I used VASP 6.6.1 with PBEsol to calculate the elastic constant C44, elastic constant C13 and bulk modulus for 11 crystals that contain tin. The table gives the values I obtained. The mean atomic mass in the table is not a result of my calculations. It follows directly from the formula of each crystal.

```
crystal,mean atomic mass (u),C44 (GPa),C13 (GPa),bulk modulus (GPa)
GeSn3O8 (R-3),46.40,96.4,119.50,220.4
GeSnO2 (P4mm),55.83,27.3,12.95,48.7
Cd2SiSnP4 (I-4),61.94,46.3,59.14,73.0
SiGe2Sn3 (P3m1),88.25,26.1,31.19,52.6
InCu2Sn (P-6m2),90.16,56.1,65.27,91.3
GeSn (wurtzite),95.67,25.6,22.78,53.0
ZrTiPd2Sn2 (P-4m2),98.23,63.1,100.49,132.2
NiPdSn2 (P-3m1),100.63,75.8,97.08,125.5
AgPd2Sn2 (P3m1),111.63,29.7,81.62,118.2
CdSnSb2 (I-42d),118.66,24.1,34.98,43.1
BaSn2 (P-3m1),124.92,29.6,25.31,36.6
```

As far as I can see, the elastic constant C13 tends to be higher where the bulk modulus is higher, with some exceptions. An example that breaks the pattern is GeSn compared with CdSnSb2. Its bulk modulus (53.0 GPa) is higher than that of CdSnSb2 (43.1 GPa), and still its elastic constant C13 (22.78 GPa) is lower than the 34.98 GPa of CdSnSb2. At the top of the range for elastic constant C13 is GeSn3O8 with 119.50 GPa, and at the bottom is GeSnO2 with 12.95 GPa. Averaged over the 3 crystals that contain palladium, the elastic constant C13 is 93.06 GPa. For the remaining crystals the average is 46.39 GPa.